### Table of product of resistivity and mean free path and density of states near the Fermi level for crystals with the Heusler structure

Using the unnamed code at the PBEsol level, the product of resistivity and mean free path and density of states near the Fermi level were obtained for 10 crystals with the Heusler structure. They are listed below.

```
crystal	resistivity × mean free path (×10⁻¹⁶ Ω m²)	DOS within 0.2 eV of the Fermi level (states/eV per atom)
Mo2SiGe	4.28	1.1
ZrAlNi2	9.50	0.8
TiAlRu2	8.15	0.9
AlRu2W	9.00	1.0
Ti2AlMo	12.10	0.7
HfAlNi2	9.47	0.7
ScInCu2	12.96	0.4
TaAlNi2	11.99	0.6
ZrAlGa2	7.74	0.9
HfInCu2	12.28	0.3
```

Crystals with a higher density of states near the Fermi level mostly have a smaller product of resistivity and mean free path. AlRu2W and ZrAlGa2 go against this: AlRu2W has the higher density of states near the Fermi level (1.0 states/eV per atom against 0.9 states/eV per atom), yet its product of resistivity and mean free path is larger (9.00 ×10⁻¹⁶ Ω m² against 7.74 ×10⁻¹⁶ Ω m²).